Calculations were carried out with the unnamed code at the PBE level for 7 point defects in crystals that contain selenium. The gap between filled and empty levels, maximum shift of a host atom and outward shift of the neighbours obtained are listed below.

```
crystal     crystal structure                                                    defect  gap between filled and empty levels (eV)  max. shift of a host atom (Å)  mean outward shift of neighbours (Å)
Sn4Se7S                     –         Se vacancy (site 7 of 7), sheet, cell of 35 atoms                                     0.000                           0.36                                  0.29
Hg4GeSnSe8                 C2         Hg-on-Se antisite (site 2 of 4), cell of 28 atoms                                     0.090                           0.55                                  0.28
TeSe                       C2                Te vacancy (site 2 of 2), cell of 35 atoms                                     0.472                           0.94                                  0.10
PtSn2Se3S3                  –          S vacancy (site 1 of 3), sheet, cell of 26 atoms                                     0.266                           0.20                                  0.09
As2Se3                      –  Se-on-As antisite (6-fold site), sheet, cell of 30 atoms                                     0.000                           0.09                                  0.02
Sn2SeS3                     –                 S-on-Se antisite, sheet, cell of 36 atoms                                     1.253                           0.03                                  0.00
In4Se3S3                  R32                        S-on-Se antisite, cell of 30 atoms                                     0.000                           0.12                                 -0.09
```

The maximum shift of a host atom ranges from 0.03 Å for the S-on-Se antisite in Sn2SeS3 to 0.94 Å for the Te vacancy in TeSe. The outward shift of the neighbours and the maximum shift of a host atom are found to rise together in most cases. The Se vacancy in Sn4Se7S goes against this: its outward shift of the neighbours is larger than that of the Te vacancy in TeSe (0.29 Å against 0.10 Å), yet its maximum shift of a host atom is smaller (0.36 Å against 0.94 Å). For the 4 entries that contain sulfur, the maximum shift of a host atom averages 0.18 Å. The remaining entries average 0.53 Å.